Listed below are 10 crystals of space group Pm-3m with their Debye temperature, effective hole mass and mean nearest-neighbour distance. All values were calculated with PBEsol in VASP 6.6.1.

\begin{tabular}{lrrr}
\hline
crystal & elastic Debye temperature (K) & hole mass (mₑ) & mean nearest-neighbour distance (Å) \\
\hline
SnPb3F8 & 234.5 & 2.3 & 2.53 \\
K4BrCl3 & 214.4 & 1.5 & 3.17 \\
K4IF3 & 222.8 & 1.3 & 3.04 \\
Ba3MgO4 & 345.4 & 0.8 & 2.65 \\
KLi3I4 & 172.8 & 0.7 & 3.15 \\
Li8Se3S & 418.9 & 0.6 & 2.51 \\
Ca4Se3O & 374.9 & 0.6 & 2.84 \\
Ca3MgS4 & 480.0 & 0.4 & 2.77 \\
Sr3PbSe4 & 238.6 & 0.1 & 3.09 \\
CaPb3Te4 & 188.2 & 0.1 & 3.21 \\
\hline
\end{tabular}

The highest Debye temperature in the table is found for Ca3MgS4 (480.0 K), and the lowest for KLi3I4 (172.8 K). Where the Debye temperature is higher, the mean nearest-neighbour distance is mostly smaller. Against this tendency, Ca4Se3O has a higher Debye temperature than SnPb3F8 (374.9 K against 234.5 K) and still a larger mean nearest-neighbour distance (2.84 Å against 2.53 Å). The Debye temperature is almost equal for SnPb3F8 (234.5 K) and Sr3PbSe4 (238.6 K), whereas the mean nearest-neighbour distance differs clearly, at 2.53 Å against 3.09 Å. For the 3 crystals that contain potassium, the mean Debye temperature is 203.3 K. For the remaining ones, it is 325.8 K.